We report here the layer spacing and minimum direct gap of 8 sheets that contain sulfur, as calculated at the LDA level in GPAW.

| crystal | form | layer spacing (Å) | minimum direct gap (eV) |
|---|---|---|---|
| ZrS2 | parallel, S over a deeper S | 5.6484 | 1.5 |
| SnS2 | turned 180°, S over a deeper S | 5.7115 | 1.6 |
| WS2 | turned 180°, S over a hollow | 6.1919 | 2.0 |
| HfSeS | parallel, Se over S | 6.4512 | 1.3 |
| WTeS | turned 180°, S over Te | 7.1608 | 0.5 |
| GaInS2 | 2 layers | 7.7499 | 1.5 |
| Ga2SeS | parallel, S over Se | 8.4612 | 2.0 |
| In2SeS | turned 180°, S over Se | 8.8497 | 1.4 |

The layer spacing gives no useful indication of the minimum direct gap for the crystals listed here.